Here are 10 crystals that contain aluminium, with their density, mean nearest-neighbour distance and transverse speed of sound as calculated with PET-OMat-S using UPET 0.3.1. Whether all of these crystals can be made is a question such calculations do not answer, and a few exist only on paper.

\begin{tabular}{lrrrr}
\hline
crystal & structure & density (g/cm³) & mean nearest-neighbour distance (Å) & transverse speed of sound (km/s) \\
\hline
Al3Ga & Cmmm & 3.7 & 2.873 & 2.05 \\
Al6Sb3As2P & Pm & 3.7 & 2.525 & 2.97 \\
Al3GaB2N6 & P3m1 & 3.8 & 1.735 & 5.16 \\
AlGaIn2AsP3 & Pmm2 & 4.2 & 2.459 & 2.91 \\
SrAlGa3 & I-4m2 & 4.9 & 2.772 & 1.87 \\
Sc3AlInN5 & C2/m & 5.1 & 2.176 & 4.94 \\
Al5AgWMo & P4/mmm & 6.9 & 2.745 & 3.53 \\
Al5NiCuRu3 & Pm & 7.0 & 2.541 & 3.70 \\
TaAl3Ni2 & P4/mmm & 7.7 & 2.554 & 3.12 \\
AlCu12Sn3 & P-6m2 & 8.5 & 2.603 & 2.23 \\
\hline
\end{tabular}

By and large, the higher the transverse speed of sound, the smaller the mean nearest-neighbour distance. The tendency has exceptions, among them Al5AgWMo and AlGaIn2AsP3. Although the transverse speed of sound of Al5AgWMo is higher, at 3.53 km/s against 2.91 km/s, its mean nearest-neighbour distance is larger: 2.745 Å against 2.459 Å. Al3GaB2N6 tops the list for transverse speed of sound with 5.16 km/s, while SrAlGa3 comes last with 1.87 km/s.